# Mean nearest-neighbour distance and minimum direct gap for crystals that contain aluminium

The following values are calculated, not measured: mean nearest-neighbour distance and minimum direct gap for 14 crystals that contain aluminium, obtained with PBE in VASP.

| crystal | mean nearest-neighbour distance (Å) | minimum direct gap (eV) |
|---|---|---|
| AlGa3In2N6 (P3m1) | 1.980 | 0.46 |
| Al8SbP7 (Cm) | 2.395 | 0.56 |
| AlIn3P4 (Cm) | 2.480 | 0.96 |
| Al4InCuS8 (R3m) | 2.345 | 1.05 |
| Al8GaInAs10 (Cm) | 2.486 | 1.19 |
| YAlInN3 (Imm2) | 2.192 | 1.20 |
| Y2ScAlN4 (R3m) | 2.290 | 1.20 |
| YAl4N5 (R-3m) | 2.105 | 1.29 |
| Sc5AlN6 (P-6m2) | 2.115 | 1.48 |
| Al2CS (P3m1) | 2.044 | 2.19 |
| Al2SnO5 (P-1) | 1.897 | 2.29 |
| ScAl5N6 (R32) | 1.932 | 2.78 |
| LaSc2AlO6 (R32) | 1.968 | 3.66 |
| ScAl3N4 (P-43m) | 1.946 | 3.67 |

The minimum direct gap ranges from 0.46 eV for AlGa3In2N6 to 3.67 eV for ScAl3N4. As a rule, though not without exceptions, a larger mean nearest-neighbour distance goes together with a smaller minimum direct gap in this table. This does not hold for Y2ScAlN4 and AlGa3In2N6. Although the mean nearest-neighbour distance of Y2ScAlN4 is larger (2.290 Å compared with 1.980 Å), its minimum direct gap is larger (1.20 eV compared with 0.46 eV). With mean nearest-neighbour distances of 1.980 Å and 1.968 Å, AlGa3In2N6 and LaSc2AlO6 hardly differ in this respect, whereas their minimum direct gaps of 0.46 eV and 3.66 eV do. Of the crystals listed, 5 contain scandium. Their mean minimum direct gap is 2.56 eV, while the others have a mean of 1.24 eV.